**Calculated mean nearest-neighbour distance, net spin moment per atom, formation energy and degree of spin polarisation near the Fermi level for crystals of four elements**

With rev-vdW-DF2 in VASP 6.6.1, we calculate the mean nearest-neighbour distance, net spin moment per atom, formation energy and degree of spin polarisation near the Fermi level of 7 crystals of four elements and list them below.

\begin{tabular}{lrrrrr}
\hline
crystal & structure & mean nearest-neighbour distance (Å) & net moment per atom (μB) & formation energy (eV/atom) & degree of spin polarisation (\%) \\
\hline
VFeBr2N2 & P-6m2 & 2.10 & 0.75 & -0.295 & 61.1 \\
Ba2CdOsO6 & Fm-3m & 2.17 & 0.20 & -2.037 & 93.8 \\
MnPtTeS & R3m & 2.37 & 0.79 & -0.172 & 52.1 \\
CrNiBr3Cl3 & R3 & 2.37 & 0.25 & -0.867 & 61.4 \\
PdReSe2S2 & P3m1 & 2.44 & 0.15 & -0.172 & 67.0 \\
ZrVPtSe6 & P3m1 & 2.58 & 0.13 & -0.776 & 63.2 \\
VSnTe3Se & P3m1 & 2.81 & 0.16 & -0.149 & 7.7 \\
\hline
\end{tabular}

VSnTe3Se has the highest formation energy in the table, -0.149 eV/atom, and Ba2CdOsO6 has the lowest formation energy, -2.037 eV/atom. On the whole, the crystals with the higher formation energy have the lower degree of spin polarisation near the Fermi level. Compare PdReSe2S2 and CrNiBr3Cl3. The formation energy of PdReSe2S2 is higher, -0.172 eV/atom against -0.867 eV/atom, but its degree of spin polarisation near the Fermi level is higher: 67.0 % against 61.4 %.